With VASP, the mean nearest-neighbour distance and formation energy were computed at the PBE level for 16 crystals that contain cobalt, which are collected in the following table. No calculation is required for the mean atomic mass, which is fixed by the formula.

| crystal | mean nearest-neighbour distance (Å) | formation energy (eV/atom) | mean atomic mass (u) |
|---|---|---|---|
| ZnCo (NiAs type) | 2.572 | 0.05 | 62.2 |
| CoCu2SiS4 (I-42m) | 2.220 | −0.40 | 42.8 |
| AlCo4CuSe8 (F-43m) | 2.396 | −0.38 | 68.4 |
| FeCo2Pt (Cm) | 2.537 | −0.05 | 92.2 |
| LuCo6Ge6 (P6/mmm) | 2.463 | −0.35 | 74.2 |
| FeCoAgPb (F-43m) | 2.790 | 0.52 | 107.5 |
| ZnCo3F8 (P2/m) | 2.033 | −1.87 | 32.8 |
| VCo2Si (Heusler) | 2.455 | −0.44 | 49.2 |
| Co2SiGe (P2_1/c) | 2.298 | −0.37 | 54.6 |
| Co5Ru3 (P-6m2) | 2.525 | 0.12 | 74.7 |
| CoIrSi2 (Pmn2_1) | 2.333 | −0.59 | 76.8 |
| CoNi2Cu (F-43m) | 2.444 | 0.14 | 60.0 |
| Co3Bi2S2 (C2/m) | 2.312 | −0.24 | 94.1 |
| Al2CoNi (P4/mmm) | 2.484 | −0.63 | 42.9 |
| Fe5CoNi4 (C2/m) | 2.500 | −0.04 | 57.3 |
| CoPt3Si4 (Pm) | 2.372 | −0.66 | 94.6 |

The largest mean nearest-neighbour distance in the table is found for FeCoAgPb (2.790 Å), the smallest for ZnCo3F8 (2.033 Å). The formation energy and the mean nearest-neighbour distance largely increase together: the larger the mean nearest-neighbour distance, the higher the formation energy in most cases.

Against this tendency, the formation energy of Al2CoNi (−0.63 eV/atom) is lower than that of Co3Bi2S2 (−0.24 eV/atom), even though the mean nearest-neighbour distance of Al2CoNi (2.484 Å) is larger than that of Co3Bi2S2 (2.312 Å). Likewise, a larger mean nearest-neighbour distance is obtained for FeCo2Pt than for CoNi2Cu (2.537 Å against 2.444 Å), while the formation energy of FeCo2Pt, at −0.05 eV/atom, is lower than the 0.14 eV/atom computed for CoNi2Cu. These calculations give no indication of whether every crystal listed can be made. Some of the crystals exist only on paper.